# Calculated formation energy and mean nearest-neighbour distance of crystals of space group R-3m

The table lists 9 crystals of space group R-3m together with their formation energy and mean nearest-neighbour distance. All values were calculated with RPBE in SIESTA.

```json
[
  {"crystal": "MgZnO2", "formation energy (eV/atom)": -1.985, "mean nearest-neighbour distance (Å)": 2.16},
  {"crystal": "ZnCdO2", "formation energy (eV/atom)": -1.249, "mean nearest-neighbour distance (Å)": 2.25},
  {"crystal": "Ni3Pb2S2", "formation energy (eV/atom)": -0.241, "mean nearest-neighbour distance (Å)": 2.41},
  {"crystal": "Mg2Al3InS8", "formation energy (eV/atom)": -1.064, "mean nearest-neighbour distance (Å)": 2.49},
  {"crystal": "Nb7Co6", "formation energy (eV/atom)": -0.159, "mean nearest-neighbour distance (Å)": 2.57},
  {"crystal": "Nb7Cu6", "formation energy (eV/atom)": 0.041, "mean nearest-neighbour distance (Å)": 2.61},
  {"crystal": "Zn4GaAuOs2", "formation energy (eV/atom)": 0.224, "mean nearest-neighbour distance (Å)": 2.67},
  {"crystal": "Zn4GaHgOs2", "formation energy (eV/atom)": 0.314, "mean nearest-neighbour distance (Å)": 2.67},
  {"crystal": "CdAu4", "formation energy (eV/atom)": -0.032, "mean nearest-neighbour distance (Å)": 2.98}
]
```

For CdAu4 the mean nearest-neighbour distance is 2.98 Å, the largest value in the table. For MgZnO2 it is 2.16 Å, the smallest value. The mean nearest-neighbour distance and the formation energy go roughly hand in hand here. A larger mean nearest-neighbour distance generally comes with a higher formation energy. An example against the trend is CdAu4 compared with Zn4GaAuOs2. With 2.98 Å against 2.67 Å, CdAu4 has the larger mean nearest-neighbour distance. Its formation energy, however, is lower: -0.032 eV/atom against 0.224 eV/atom.